## A table of surface energy and mean nearest-neighbour distance for films that contain scandium

Below are 17 films that contain scandium. For each one the table gives the surface energy and mean nearest-neighbour distance, as calculated with MACE-MPA-0 in MACE.

| crystal | crystal structure | film | surface energy (J/m²) | mean nearest-neighbour distance (Å) |
|---|---|---|---|---|
| ScCuS2(11-20) | P3m1 | 7.4 Å | 0.6 | 2.33 |
| ScCuP2(100) | P4/nmm | 3.6 Å | 1.0 | 2.38 |
| Sc2O3(0001) | P-3m1 | 11.1 Å | 0.5 | 2.13 |
| LiScO2(001) | P4_12_12 | 8.2 Å | 1.2 | 1.93 |
| YSc4N5(100) | C2/m | 9.3 Å | 2.5 | 2.12 |
| ScRu(110) | CsCl type | 9.1 Å | 1.8 | 2.69 |
| Y2ScAlO6(11-20) | P-6m2 | 3.5 Å | 0.8 | 1.96 |
| ScInCu2O4(11-20) | P-3m1 | 8.3 Å | 0.9 | 1.91 |
| ScGaN2(11-20) | R3m | 9.9 Å | 1.2 | 1.96 |
| Sc3RuC4(100) | Immm | 4.9 Å | 1.8 | 1.84 |
| Sc2AlN3(001) | I4/mmm | 6.5 Å | 1.1 | 2.05 |
| Y2ScInN4(010) | Cm | 6.8 Å | 1.7 | 2.16 |
| Sc2Ni2Sn(100) | P4/mbm | 7.1 Å | 1.3 | 2.60 |
| ScPO4(100) | I-4 | 5.7 Å | 0.3 | 1.62 |
| Sc3AlN4(11-20) | R-3m | 4.7 Å | 2.6 | 2.05 |
| Sc2GaInN4(110) | P4/mmm | 11.2 Å | 0.9 | 2.16 |
| Mg2Sc6O(111) | Fm-3m | 15.6 Å | 1.2 | 2.45 |

No clear pattern connects mean nearest-neighbour distance with surface energy across the table. On average, the surface energy is 0.8 J/m² for the 6 crystals that contain oxygen, and 1.5 J/m² for the others. Despite nearly matching mean nearest-neighbour distance (2.13 Å for Sc2O3(0001), 2.16 Å for Y2ScInN4(010)), the two differ clearly in surface energy, with 0.5 J/m² and 1.7 J/m². At the top end of the surface energy range sits Sc3AlN4(11-20) with 2.6 J/m², and at the bottom end sits ScPO4(100) with 0.3 J/m².